### Fermi velocity and Debye temperature across crystals of the CsCl type

Here are 8 crystals of the CsCl type. We calculated their Fermi velocity and Debye temperature with revPBE, using SIESTA.

| crystal | mean Fermi velocity (×10⁵ m/s) | elastic Debye temperature (K) |
|---|---|---|
| AlRu | 5.3 | 509.86 |
| LiHg | 12.2 | 212.36 |
| MoSb | 4.6 | 354.07 |
| HfRu | 6.7 | 345.73 |
| YZn | 3.0 | 285.97 |
| LaHg | 3.4 | 146.20 |
| TaNb | 5.2 | 254.58 |
| FeMo | 4.2 | 382.89 |

Compare the Debye temperature with the Fermi velocity. There's no clear pattern in this table.